We calculated the mean nearest-neighbour distance and lattice parameter c of 6 crystals of space group P3_221 that contain oxygen using PBE as implemented in CP2K, and the results are collected in the following table. The mean atomic mass given in the table follows from the composition alone and does not depend on the calculations.

| crystal | mean atomic mass (u) | mean nearest-neighbour distance (Å) | c (Å) |
|---|---|---|---|
| CO2 | 15 | 1.408 | 4.6316 |
| SiO2 | 20 | 1.628 | 5.4729 |
| GeO2 | 35 | 1.773 | 5.7660 |
| TiO2 | 27 | 1.819 | 6.3146 |
| HfO2 | 70 | 1.939 | 6.7470 |
| SnO2 | 50 | 1.976 | 6.3997 |

A larger mean nearest-neighbour distance is mostly found in crystals whose lattice parameter c is also larger. For HfO2 and SnO2 the tendency does not hold. With 6.7470 Å, the lattice parameter c of HfO2 is larger than the 6.3997 Å of SnO2, yet its mean nearest-neighbour distance, 1.939 Å, is smaller than 1.976 Å. Among the crystals in the table, HfO2 has the largest lattice parameter c (6.7470 Å), whereas CO2 has the smallest (4.6316 Å).